### Computed transverse speed of sound, basal-plane Drude plasma energy, density of states near the Fermi level and basal-plane product of resistivity and mean free path in crystals that contain niobium

For 13 crystals that contain niobium, the transverse speed of sound, basal-plane Drude plasma energy, density of states near the Fermi level and basal-plane product of resistivity and mean free path were calculated with r2SCAN, using the unnamed plane-wave code. The values are collected below.

| crystal | transverse speed of sound (km/s) | basal-plane Drude plasma energy (eV) | DOS within 0.2 eV of the Fermi level (states/eV per atom) | basal-plane product of resistivity and mean free path (×10⁻¹⁶ Ω m²) |
|---|---|---|---|---|
| Ta2NbC3 (P-3m1) | 4.3 | 7.676 | 0.311 | 7.382 |
| HfNb2CN2 (P-3m1) | 4.1 | 7.310 | 0.355 | 7.493 |
| Hf2NbCN2 (P3m1) | 3.9 | 7.134 | 0.281 | 7.921 |
| Hf2NbCN2 (P-3m1) | 4.0 | 6.926 | 0.304 | 8.062 |
| Nb2W3 (R-3m) | 2.6 | 6.573 | 0.435 | 9.529 |
| NbMoN (P3m1) | 3.1 | 6.440 | 0.619 | 7.232 |
| NbCu2Ir (P4/mmm) | 2.0 | 6.243 | 0.897 | 5.927 |
| NbAl2Ir (P4/mmm) | 2.9 | 6.175 | 0.523 | 9.339 |
| TaNbSi (P3m1) | 2.1 | 4.985 | 0.428 | 12.803 |
| TaNb2CN2 (P-6m2) | 4.4 | 4.730 | 0.396 | 10.273 |
| Nb2SiC (P-6m2) | 3.3 | 3.402 | 0.391 | 17.305 |
| Nb2WCN2 (P-6m2) | 4.3 | 2.469 | 0.233 | 23.205 |
| NbAlC2 (P3m1) | 3.5 | 2.009 | 0.112 | 46.688 |

The transverse speed of sound and the density of states near the Fermi level tend to run against each other. A higher transverse speed of sound usually comes with a lower density of states near the Fermi level. This does not hold for TaNb2CN2 against NbAlC2. With 4.4 km/s its transverse speed of sound is higher than the 3.5 km/s of NbAlC2, but its density of states near the Fermi level is higher: 0.396 states/eV per atom compared with 0.112 states/eV per atom.

Averaged over the 8 crystals that contain carbon, the transverse speed of sound is 4.0 km/s. Over the rest it is 2.5 km/s. No crystal here has a transverse speed of sound above that of TaNb2CN2, which is 4.4 km/s, and none has one below that of NbCu2Ir, which is 2.0 km/s.